Calculated values for single layers, work function and density of states near the Fermi level

Using WC in Quantum ESPRESSO 7.5, we computed the work function and density of states near the Fermi level of 6 single layers. The table summarizes what came out. Structural relaxation was done separately, with r2SCAN, ahead of the calculations reported here.

```
crystal,work function (eV),DOS within 0.2 eV of the Fermi level (states/eV per atom)
TiCl3,5.1,0.9
FeCl2,5.4,0.8
FeBr2,5.1,1.0
NbWTe3S,5.0,0.7
FeI2,4.9,1.2
ReWTe3S,4.6,0.3
```

No clear trend links density of states near the Fermi level to work function in this set of crystals. The density of states near the Fermi level spans a range from 0.3 states/eV per atom for ReWTe3S up to 1.2 states/eV per atom for FeI2. For the 3 crystals that contain iron, the mean density of states near the Fermi level comes to 1.0 states/eV per atom. For all others it comes to 0.6 states/eV per atom.